This brief covers 10 films that contain phosphorus. Their surface energy and mean nearest-neighbour distance, as listed in the table, were calculated with PET-OMat-S+D3(BJ) in UPET 0.3.1.

| crystal | crystal structure | film | surface energy (J/m²) | mean nearest-neighbour distance (Å) |
|---|---|---|---|---|
| GaAlP2(11-20) | R3m | 7.8 Å | 1.090 | 2.34 |
| AlBPN(11-20) | P3m1 | 6.3 Å | 1.663 | 1.70 |
| Na3PS4(001) | I-43m | 17.3 Å | 0.485 | 2.34 |
| Al3In2AsP4(11-20) | R3m | 6.0 Å | 0.963 | 2.39 |
| Al2GaAsP2(11-20) | P3m1 | 7.9 Å | 1.015 | 2.35 |
| In2SbP(11-20) | P3m1 | 4.4 Å | 0.476 | 2.59 |
| AlIn2AsP2(100) | Imm2 | 8.3 Å | 0.851 | 2.43 |
| Al2InP3(100) | I-4m2 | 4.0 Å | 0.860 | 2.34 |
| B3PN2(100) | Imm2 | 5.5 Å | 1.626 | 1.57 |
| Al6SbAs3P2(010) | Cm | 6.1 Å | 0.922 | 2.39 |

The largest mean nearest-neighbour distance in the table belongs to In2SbP(11-20) (2.59 Å). The smallest belongs to B3PN2(100) (1.57 Å). A larger mean nearest-neighbour distance is, for the most part, accompanied by a lower surface energy. Al3In2AsP4(11-20) and Na3PS4(001) run against this tendency. The mean nearest-neighbour distance of Al3In2AsP4(11-20) is larger (2.39 Å against 2.34 Å), yet its surface energy is higher (0.963 J/m² against 0.485 J/m²). A close agreement in mean nearest-neighbour distance between Na3PS4(001) (2.34 Å) and Al2GaAsP2(11-20) (2.35 Å) is not reflected in their surface energy, which is 0.485 J/m² for Na3PS4(001) and 1.015 J/m² for Al2GaAsP2(11-20).